Calculations with PET-OMat-S in UPET 0.3.1 supplied the Young's modulus and Debye temperature shown here for 9 crystals of two elements. Mean atomic mass is not a calculated result but follows from the chemical formula.

| crystal | structure | Young's modulus (GPa) | mean atomic mass (u) | elastic Debye temperature (K) |
|---|---|---|---|---|
| PdIr | P4/mmm | 303.55 | 149 | 357.71 |
| TaNb | P4/nmm | 44.20 | 137 | 142.29 |
| Hf5Se4 | I4/m | 119.91 | 134 | 253.50 |
| YSb | zinc blende | 7.04 | 105 | 74.24 |
| Si3Pb2 | C2/m | 63.30 | 100 | 222.60 |
| BaGa2 | P6/mmm | 50.94 | 92 | 212.47 |
| SnO2 | R32 | 23.82 | 50 | 188.63 |
| As3N5 | Imm2 | 157.12 | 37 | 516.40 |
| AlP | zinc blende | 119.54 | 29 | 545.70 |

AlP has the highest Debye temperature in the table, at 545.70 K, and YSb the lowest, at 74.24 K. As a rule, though not always, the entries with a higher Young's modulus also show a higher Debye temperature. PdIr and AlP run against this tendency: PdIr has the higher Young's modulus of the two (303.55 GPa against 119.54 GPa), yet its Debye temperature is lower (357.71 K against 545.70 K).